Calculations were carried out with Quantum ESPRESSO at the PBEsol level for 8 crystals of two elements. The volume per atom, net spin moment per atom and formation energy obtained are listed below. The mean atomic mass is not a result of the calculations but follows directly from the chemical formula.

```
crystal              volume per atom (Å³)  net moment per atom (μB)  mean atomic mass (u)  formation energy (eV/atom)
MnO2 (Pnma)                          9.86                     1.000                 28.98                       -1.74
ZrFe2 (cubic Laves)                 13.86                     1.006                 67.64                       -0.31
MnGe (P2_13)                        12.84                     0.952                 63.78                       -0.19
Mn3Ni5 (Im-3m)                      11.37                     1.737                 57.28                        0.03
NiPd3 (C2/c)                        13.71                     0.489                 94.49                        0.04
Fe3Ni2 (R-3m)                       11.02                     1.851                 56.98                        0.06
CrFe (CsCl type)                    10.85                     0.913                 53.92                        0.19
CdCo (P6/mmm)                       16.60                     0.676                 85.67                        0.33
```

A higher mean atomic mass is, in most cases, accompanied by a larger volume per atom. A departure from this tendency is seen for NiPd3 and ZrFe2. Although the mean atomic mass of NiPd3 (94.49 u) is higher than that of ZrFe2 (67.64 u), its volume per atom is smaller, at 13.71 Å³ against 13.86 Å³.

The mean volume per atom is 11.36 Å³ for the 3 crystals that contain manganese and 13.21 Å³ for those that do not. Of all entries, CdCo has the largest volume per atom and MnO2 the smallest, with 16.60 Å³ and 9.86 Å³ respectively.